**Crystals that contain selenium compared by bulk modulus and band gap**

We report here the bulk modulus and band gap of 13 crystals that contain selenium. Each value comes from an r2SCAN calculation run in the unnamed plane-wave code.

```
crystal        structure  bulk modulus (GPa)  band gap (eV)
In2Au2SeS3            C2                22.9            1.7
LiIn2BiSe2         I-4m2                33.6            0.0
SnSe            P4_2/mmc                34.5            0.0
Ga2CuAgTe2Se2         C2                55.5            0.6
CaSn3SeS3         P4/mmm                57.5            0.0
GeSe           rock salt                62.5            0.0
HfSe2             P2_1/c                64.3            0.9
AlInCu2Se4           I-4                66.2            0.7
Ba2AlOsSe6         Fm-3m                66.5            0.0
Zn2HgSeS2             Cm                67.1            1.2
ZnCu2SiSe4           I-4                71.3            1.1
Cd2SeO             P-4m2                72.1            0.4
Lu4Se3S            Pm-3m                97.1            0.0
```

ZnCu2SiSe4 and Cd2SeO have nearly the same bulk modulus (71.3 GPa and 72.1 GPa), but their band gap differs clearly: 1.1 eV against 0.4 eV. For these crystals, knowing the bulk modulus says little about the band gap.